Films that contain silver: calculated work function and density of states near the Fermi level

This table gives work function and density of states near the Fermi level for 16 films that contain silver. The values are not measured. They were calculated with r2SCAN, using the unnamed code.

```
crystal	crystal structure	film	work function (eV)	DOS within 0.2 eV of the Fermi level (states/eV per atom)
Ag3Au2(111)	–	12 Å, Au at the surface	4.98	0.280
Ag4TeSe5(110)	I4/m	12.3 Å	4.96	0.488
AlCu4Ag2Sn(100)	–	9 Å, Al at the surface	4.65	0.354
Ni3Ag2Sn2(010)	Cm	8.0 Å	4.51	0.583
CuAg2Sn(100)	Pmn2_1	9.2 Å	4.48	0.229
Cu3Ag3Sb2(100)	–	9 Å, Ag at the surface	4.37	0.198
CuAg2(001)	–	12 Å, Cu at the surface	4.27	0.247
Al5Ag(001)	P2/m	6.9 Å	4.10	0.489
Ag2Mo9(111)	–	10 Å, Ag at the surface	4.01	0.798
ThAg2(11-20)	P6/mmm	4.8 Å	3.83	1.062
Zr2Ag(001)	–	12 Å, Zr at the surface	3.76	1.232
Y4InAgHg2(11-20)	R-3m	7.8 Å	3.69	0.885
Ti4GaAg(10-10)	–	8 Å, Ag at the surface	3.62	1.306
Th4CuAg(101)	–	9 Å, Ag at the surface	3.41	1.225
BaMgAgGe2(100)	I-4m2	9.0 Å	3.34	0.407
Th4ZnAg(101)	–	9 Å, Zn at the surface	3.24	1.288
```

- Of all crystals in the table, Ag3Au2(111) has the largest work function and Th4ZnAg(101) the smallest.
- In general, the work function is smaller where the density of states near the Fermi level is higher, although there are exceptions.
- The tendency does not hold for ThAg2(11-20) and BaMgAgGe2(100). For ThAg2(11-20), the density of states near the Fermi level is 1.062 states/eV per atom and the work function is 3.83 eV. For BaMgAgGe2(100), they are 0.407 states/eV per atom and 3.34 eV. So ThAg2(11-20) has the higher density of states near the Fermi level but the larger work function.
- Ag4TeSe5(110) and Cu3Ag3Sb2(100) break the tendency too. The density of states near the Fermi level of Ag4TeSe5(110) is higher, at 0.488 states/eV per atom compared with 0.198 states/eV per atom for Cu3Ag3Sb2(100), but its work function is larger, at 4.96 eV compared with 4.37 eV.
- If we take the 3 crystals that contain thorium, their average work function is 3.49 eV. The remaining crystals average 4.21 eV.